Calculations with MACE-MPA-0 in MACE give the shear modulus, bulk modulus and formation energy of 10 crystals that contain nickel, collected in the table.

```
crystal            shear modulus (GPa)  bulk modulus (GPa)  formation energy (eV/atom)
Fe7NiPt8 (Cmmm)                   84.9              204.34                     -0.2240
Ni3Sn2Bi2 (Cm)                    32.8               78.85                     -0.0949
NiRu3 (Pmm2)                     145.6              296.71                      0.0906
Ti2NiMoSi4 (Pm)                   67.0              139.15                     -0.4834
Al7Co2Ni5 (P2/m)                  79.8              175.14                     -0.6399
Mn2NiHg3 (P4/mmm)                 20.1               89.76                      0.2701
Al2Ni2Cu3Pt3 (Pm)                 61.0              162.83                     -0.2555
Co4Ni (C2/m)                     111.2              211.31                      0.0081
NiPtRu2 (P2/m)                   132.5              267.63                      0.1143
Ni4Si3Ge (R3)                     55.2              174.35                     -0.3794
```

The bulk modulus varies without a discernible dependence on the formation energy. The highest formation energy belongs to Mn2NiHg3 (0.2701 eV/atom), the lowest to Al7Co2Ni5 (-0.6399 eV/atom).